## A table of formation energy and density of states near the Fermi level for crystals of space group Cm

This table lists the formation energy and density of states near the Fermi level of 11 crystals of space group Cm. The values were calculated with PBE in CP2K.

```
crystal     formation energy (eV/atom)  DOS within 0.2 eV of the Fermi level (states/eV per atom)
SrTaNb2C6                        0.107                                                       0.38
TaW2SiGe5                        0.002                                                       0.33
ZnAlRe2Mo2                      -0.031                                                       0.57
Ni3Au2Sn2                       -0.040                                                       0.67
W2MoSi3Ge3                      -0.129                                                       0.17
ZrCu                            -0.146                                                       1.03
W2Si3Ge                         -0.222                                                       0.13
AlNiCu                          -0.261                                                       0.51
Ta5WN3                          -0.862                                                       0.46
TaNbP2                          -1.003                                                       0.19
ZrTaNb2N4                       -1.147                                                       0.37
```

In this table, the density of states near the Fermi level and the formation energy are not clearly related. The highest density of states near the Fermi level in the table belongs to ZrCu (1.03 states/eV per atom). The lowest density of states near the Fermi level belongs to W2Si3Ge (0.13 states/eV per atom). The 3 crystals that contain germanium have a mean density of states near the Fermi level of 0.21 states/eV per atom. The other crystals have a mean density of states near the Fermi level of 0.52 states/eV per atom.